## Films with (010) faces: work function, mean nearest-neighbour distance, net spin moment per atom and surface energy

The table lists work function, mean nearest-neighbour distance, net spin moment per atom and surface energy for 7 films with (010) faces, calculated with PBEsol in VASP 6.6.1.

| crystal | crystal structure | film | work function (eV) | mean nearest-neighbour distance (Å) | net moment per atom (μB) | surface energy (J/m²) |
|---|---|---|---|---|---|---|
| FeB4(010) | Pnnm | 5.3 Å | 5.9 | 1.7293 | 0.09 | 4.09 |
| CdCoF4(010) | Cmmm | 3.5 Å | 5.1 | 2.0695 | 0.50 | 0.56 |
| Fe2Co(010) | Fmmm | 7.9 Å | 5.0 | 2.3863 | 2.32 | 2.71 |
| Fe3Ni2(010) | Fmmm | 7.5 Å | 4.8 | 2.3916 | 1.82 | 2.63 |
| VO2(010) | Pnma | 5.7 Å | 4.8 | 1.7666 | 0.33 | 0.30 |
| Co5Ir(010) | Cmmm | 15.8 Å | 4.7 | 2.4568 | 1.40 | 3.04 |
| FeNiPd(010) | Imm2 | 8.8 Å | 4.7 | 2.4843 | 1.31 | 2.45 |

The largest mean nearest-neighbour distance in the table belongs to FeNiPd(010), at 2.4843 Å. At the other end is FeB4(010), with 1.7293 Å. Crystals with a larger mean nearest-neighbour distance mostly have a smaller work function. An exception appears with Fe2Co(010) (mean nearest-neighbour distance 2.3863 Å, work function 5.0 eV) and VO2(010) (mean nearest-neighbour distance 1.7666 Å, work function 4.8 eV): the crystal with the larger mean nearest-neighbour distance, Fe2Co(010), has the larger work function.